A table of maximum shift of a host atom and gap between filled and empty levels for point defects in crystals that contain nitrogen

Using PBEsol in the unnamed code, we obtained the maximum shift of a host atom and gap between filled and empty levels of 13 point defects in crystals that contain nitrogen. The table shows them.

| crystal | crystal structure | defect | max. shift of a host atom (Å) | gap between filled and empty levels (eV) |
|---|---|---|---|---|
| HC2N3 | Cmc2_1 | N interstitial, cell of 49 atoms | 0.81 | 0.5 |
| Sc3AlN4 | C2/m | Sc-on-Al antisite, cell of 32 atoms | 0.08 | 0.1 |
| Si3N4 | P6_3/m | N vacancy (site 1 of 2), cell of 41 atoms | 0.09 | 0.0 |
| Al2In5P5N2 | Imm2 | In-on-Al antisite (next to 4 P), cell of 28 atoms | 0.14 | 0.0 |
| Ca2AuN | P2_1/m | Ca vacancy (4-fold site), cell of 31 atoms | 0.31 | 0.0 |
| Si2N2O | Cmc2_1 | H interstitial, cell of 41 atoms | 0.07 | 2.8 |
| ScAl3Ga2N6 | Cm | N vacancy (site 2 of 6), cell of 35 atoms | 0.15 | 0.0 |
| GaAlN2 | Cm | Ga vacancy (site 1 of 3), cell of 35 atoms | 0.19 | 0.2 |
| GaIn3N4 | R3m | Li interstitial, cell of 33 atoms | 0.11 | 0.0 |
| Al2In2PN3 | Cm | P vacancy, cell of 31 atoms | 0.44 | 0.0 |
| YScInN3 | P3m1 | Y-on-Sc antisite, cell of 24 atoms | 0.07 | 1.1 |
| CsCN | Amm2 | N vacancy, cell of 35 atoms | 0.79 | 2.2 |
| NaLiAsPN4 | I-4 | O interstitial, cell of 33 atoms | 0.51 | 2.6 |

On average, the gap between filled and empty levels is 0.1 eV for the 5 crystals that contain aluminium. For the rest, it is 1.1 eV. In this table, maximum shift of a host atom and gap between filled and empty levels show no clear relation.